# Table of maximum lasting d-shell moment and Sommerfeld coefficient, crystals that contain nickel

Below are maximum lasting d-shell moment and Sommerfeld coefficient of 16 crystals that contain nickel. The values come from PBEsol+DMFT calculations run in w2dynamics. The crystal structures used here had been relaxed with r2SCAN. The DMFT results are for the paramagnetic state at 600 K.

| crystal | structure | max. lasting moment of a d shell (μB) | Sommerfeld coefficient γ (mJ/(K²·mol of atoms)) |
|---|---|---|---|
| AlNiCu2 | P4/mmm | 0.06 | 1.349 |
| HfNiGe | P6_3mc | 0.01 | 0.670 |
| NbNi3 | I4/mmm | 0.06 | 1.141 |
| NiCu2 | Cmcm | 0.17 | 1.580 |
| In2Ni3Sn | P6/mmm | 0.07 | 1.878 |
| SrCaNi8Sn4 | I422 | 0.07 | 1.931 |
| NiAu | CsCl type | 0.39 | 7.371 |
| VMnGaNi | F-43m | 0.52 | 3.599 |
| NiCuAgSn | Pmmm | 0.06 | 1.177 |
| Ti2Ni | I4/mcm | 0.25 | 3.773 |
| Al4Ni3Cu | Cmmm | 0.03 | 0.714 |
| Zr2Ni | I4/mcm | 0.03 | 2.604 |
| NiIrSn4 | P4/mmm | 0.03 | 0.899 |
| Al3Ni | Pmmm | 0.05 | 0.988 |
| Ni2Ir2SiGe | P4mm | 0.10 | 2.785 |
| Ba3Ni | Cmmm | 0.02 | 2.118 |

In most pairs of crystals, the one with the larger maximum lasting d-shell moment also has the larger Sommerfeld coefficient. NbNi3 and Ba3Ni break the pattern. Maximum lasting d-shell moment: 0.06 μB for NbNi3, 0.02 μB for Ba3Ni. Sommerfeld coefficient: 1.141 mJ/(K²·mol of atoms) for NbNi3, 2.118 mJ/(K²·mol of atoms) for Ba3Ni, so the Sommerfeld coefficient of NbNi3 is smaller. Whether all of these crystals can be made is not settled by calculations of this kind. Some are known only on paper.